## Band gaps across crystals of space group Pmm2 that contain oxygen

Below are band gaps of 12 crystals of space group Pmm2 that contain oxygen. None of the values is measured. They were computed in the unnamed plane-wave code with HSE06. All crystal structures come from an earlier relaxation with PBEsol. The mean atomic mass column needs no calculation. The formula alone fixes it.

| crystal | mean atomic mass (u) | band gap (eV) |
|---|---|---|
| LaTaSn2O6 | 65.33 | 1.9 |
| ZrHfPb2O6 | 78.01 | 3.2 |
| Sr2TaBiO6 | 66.12 | 2.7 |
| Ba2TaBiO6 | 76.06 | 2.9 |
| Ba2VMnO6 | 47.65 | 0.0 |
| Ba2VCoO6 | 48.05 | 0.0 |
| Hf3SiGe2Sn2O16 | 50.09 | 3.6 |
| Hf2TiTaO8 | 59.48 | 0.0 |
| TaSn2SbO6 | 63.61 | 0.0 |
| Ba2VAlO6 | 44.86 | 1.7 |
| HfSi3Ge2Sn2O16 | 37.56 | 4.0 |
| Ba2VFeO6 | 47.74 | 0.0 |

In this set, the mean atomic mass does not follow the band gap in any clear way. Of the crystals listed, 4 contain vanadium. On average, their band gap is 0.4 eV. For the others it is 2.3 eV. Whether each crystal can be made is not shown here. Some are purely hypothetical.